# Comparing density and lattice parameter a across crystals of the CsCl type

We calculated density and lattice parameter a for 13 crystals of the CsCl type. The method was MACE-MPA-0 and the program was MACE 0.3.16. The results are collected in the table below.

```
crystal,density (g/cm³),a (Å)
TiMo,7.5,3.166
NaTl,6.4,3.887
ReW,20.0,3.134
LiAg,5.9,3.181
NbAg,9.1,3.324
CuPd,10.2,3.023
RuSi,8.5,2.933
LuMg,6.4,3.733
HfPt,16.7,3.334
ZrRu,9.1,3.277
SnPb,9.1,3.897
TiAl,3.8,3.198
GaBi,9.1,3.711
```

We find no clear trend connecting density and lattice parameter a for these crystals. The highest density in this set belongs to ReW, and the lowest density belongs to TiAl. Their values are 20.0 g/cm³ and 3.8 g/cm³.